For 8 films that contain aluminium we calculated the minimum direct gap and ionisation energy with r2SCAN in VASP, and the table collects the results.

```
crystal          crystal structure    film  minimum direct gap (eV)  ionisation energy (eV)
YSc2AlInN5(010)               Imm2   4.6 Å                     1.57                   3.851
AlGa4Sb5(100)                 Imm2   8.7 Å                     0.89                   4.813
InAlN2(11-20)                  R3m   5.0 Å                     0.89                   5.012
AlSb(110)              zinc blende  13.2 Å                     1.55                   5.078
Al2InSbAs2(100)               Imm2   4.2 Å                     1.83                   5.362
Al4GaSb4As(010)                 Cm   4.3 Å                     1.78                   5.420
YAlO3(11-20)                  R-3c   7.9 Å                     4.63                   6.716
K2NaAlF6(110)                Fm-3m   5.7 Å                     6.34                   7.747
```

As a rough pattern, crystals with a higher ionisation energy also tend to have a larger minimum direct gap, though not every pair follows it. InAlN2(11-20) and YSc2AlInN5(010) go against the trend. InAlN2(11-20) has the higher ionisation energy of the two (5.012 eV versus 3.851 eV), but its minimum direct gap of 0.89 eV is smaller than the 1.57 eV we get for YSc2AlInN5(010). Group the crystals into those that contain antimony, 4 of them, and the others. The mean minimum direct gap is 1.51 eV for the first group and 3.36 eV for the second.